The table lists defect formation energy, maximum shift of a host atom and gap between filled and empty levels for 6 point defects in crystals that contain molybdenum. All values were calculated with r2SCAN in VASP.

```json
[
  {"crystal": "W2MoSi6", "crystal structure": "C222", "defect": "W-on-Si antisite (next to 3 Mo, 5 Si and 2 W), cell of 36 atoms", "defect formation energy (eV)": 3.31, "max. shift of a host atom (Å)": 0.1, "gap between filled and empty levels (eV)": 0.00},
  {"crystal": "MoSi2", "crystal structure": "P6_222", "defect": "Li interstitial, cell of 28 atoms", "defect formation energy (eV)": 4.90, "max. shift of a host atom (Å)": 0.3, "gap between filled and empty levels (eV)": 0.00},
  {"crystal": "WMoPb2O8", "crystal structure": "I-4", "defect": "Pb vacancy (site 2 of 2), cell of 23 atoms", "defect formation energy (eV)": 5.75, "max. shift of a host atom (Å)": 0.8, "gap between filled and empty levels (eV)": 0.93},
  {"crystal": "WMoO6", "crystal structure": "P4mm", "defect": "W-on-Mo antisite, cell of 32 atoms", "defect formation energy (eV)": -0.84, "max. shift of a host atom (Å)": 0.0, "gap between filled and empty levels (eV)": 0.57},
  {"crystal": "MoPO5", "crystal structure": "P4/n", "defect": "Mo vacancy, cell of 27 atoms", "defect formation energy (eV)": 11.05, "max. shift of a host atom (Å)": 0.2, "gap between filled and empty levels (eV)": 1.26},
  {"crystal": "WMo2Si6", "crystal structure": "C222", "defect": "W vacancy, cell of 35 atoms", "defect formation energy (eV)": 2.72, "max. shift of a host atom (Å)": 0.1, "gap between filled and empty levels (eV)": 0.00}
]
```

The largest maximum shift of a host atom belongs to the Pb vacancy in WMoPb2O8 (0.8 Å), and the smallest maximum shift of a host atom to the W-on-Mo antisite in WMoO6 (0.0 Å). Defect formation energy and maximum shift of a host atom go together, as a rule. A higher defect formation energy mostly comes with a larger maximum shift of a host atom. The Mo vacancy in MoPO5 breaks the tendency. With 11.05 eV, its defect formation energy is higher than the 4.90 eV of the Li interstitial in MoSi2. Its maximum shift of a host atom of 0.2 Å is smaller than the 0.3 Å of the Li interstitial in MoSi2.

The energies are for neutral defects, with atoms exchanged with the pure elements.